The defect formation energy and gap between filled and empty levels of 14 point defects in crystals that contain aluminium are tabulated below. I obtained them from calculations with PBEsol, carried out in Quantum ESPRESSO.

| crystal | crystal structure | defect | defect formation energy (eV) | gap between filled and empty levels (eV) |
|---|---|---|---|---|
| ScAlGa2O6 | Cm | Sc-on-Ga antisite (site 2 of 2), cell of 30 atoms | -4.033 | 3.572 |
| AlSb | zinc blende | O interstitial, cell of 55 atoms | -1.980 | 1.082 |
| Al2GaIn2As5 | R3m | Ga-on-In antisite (site 2 of 2), cell of 30 atoms | -0.334 | 0.176 |
| Al2Ga3SbAs4 | R3m | Sb-on-As antisite (site 4 of 4), cell of 30 atoms | 0.723 | 0.071 |
| AlIn2P3 | P3m1 | P-on-Al antisite, cell of 24 atoms | 2.536 | 0.000 |
| Al4GaInN6 | P3m1 | N vacancy (site 2 of 6), cell of 35 atoms | 5.665 | 0.000 |
| AlIn2Sb3 | I-4m2 | In vacancy, cell of 29 atoms | 2.321 | 0.000 |
| Al2Ga3P5 | R3m | P vacancy (site 2 of 5), cell of 29 atoms | 4.015 | 0.000 |
| AlGaIn2Sb4 | P-4m2 | Ga-on-In antisite, cell of 32 atoms | -0.056 | 0.000 |
| AlAs | Pa-3 | Al interstitial, cell of 33 atoms | 2.357 | 0.000 |
| AlGaInAs3 | P3m1 | Al vacancy, cell of 23 atoms | 3.430 | 0.000 |
| Al2Ru | I4/mmm | Ru vacancy, −0.5% biaxial strain in the (001) plane, cell of 26 atoms | 2.885 | 0.000 |
| Al2B3N5 | R3m | Al vacancy (site 2 of 2), cell of 39 atoms | 7.371 | 0.000 |
| YAlO3 | Imma | Y vacancy, cell of 39 atoms | 12.859 | 0.000 |

The defect formation energy ranges from -4.033 eV for the Sc-on-Ga antisite in ScAlGa2O6 to 12.859 eV for the Y vacancy in YAlO3. Sorting the table by defect formation energy puts most crystals in roughly the reverse order by gap between filled and empty levels, so a higher defect formation energy usually means a smaller gap between filled and empty levels. An example against the trend: the Sb-on-As antisite in Al2Ga3SbAs4 has a higher defect formation energy than the Ga-on-In antisite in AlGaIn2Sb4, 0.723 eV compared with -0.056 eV, and still a larger gap between filled and empty levels, 0.071 eV compared with 0.000 eV. The defects are neutral, and their energies are for atoms exchanged with the pure elements.